Table of point defects in crystals that contain cadmium: defect formation energy and maximum shift of a host atom

The table lists the defect formation energy and maximum shift of a host atom of 13 point defects in crystals that contain cadmium. All values were calculated with PBEsol in VASP 6.6.1.

```
crystal     crystal structure                                                                   defect  defect formation energy (eV)  max. shift of a host atom (Å)
MgCdTe2                  P3m1                                      Cd-on-Mg antisite, cell of 36 atoms                          0.90                            0.0
Ga2CdGeN4                 I-4                                      Ge-on-Cd antisite, cell of 32 atoms                          1.70                            0.1
Cd2TeSe                 P-4m2                                        Cd interstitial, cell of 33 atoms                          2.01                            0.1
Zn2Cd2SeS3               P3m1                        Cd-on-Zn antisite (next to 4 S), cell of 32 atoms                          0.24                            0.2
Zn3CdSn2O8               Imm2                                      Cd-on-Sn antisite, cell of 28 atoms                          4.71                            0.2
Zn3CdTe4                 P3m1                               Zn vacancy (site 2 of 3), cell of 31 atoms                          2.15                            0.2
MgCd2SeS2                  Cm  Mg vacancy, −2.4% biaxial strain in the (11-20) plane, cell of 23 atoms                          5.38                            0.2
Cr2CdSe4               spinel                                      Cd-on-Cr antisite, cell of 28 atoms                          0.98                            0.3
CdAs2                  I4_122                                      Cd-on-As antisite, cell of 24 atoms                          1.76                            0.4
Cd3Se2S                  P3m1                               Se vacancy (site 4 of 4), cell of 35 atoms                          2.68                            0.6
YCdPt                    I4mm                                             Cd vacancy, cell of 26 atoms                          0.09                            1.1
ZnCdW2O8                   P2                                W vacancy (4-fold site), cell of 23 atoms                         11.66                            1.2
CdHg2Te3                 P3m1                     Te vacancy (next to 1 Cd and 3 Hg), cell of 23 atoms                          1.49                            3.8
```

At the top of the range in maximum shift of a host atom stands the Te vacancy in CdHg2Te3, with 3.8 Å. At the bottom stands the Cd-on-Mg antisite in MgCdTe2, with 0.0 Å. For these crystals, the maximum shift of a host atom cannot be told from the defect formation energy. No clear relation is found. Neutral defects are considered. The energies are for atoms exchanged with the pure elements.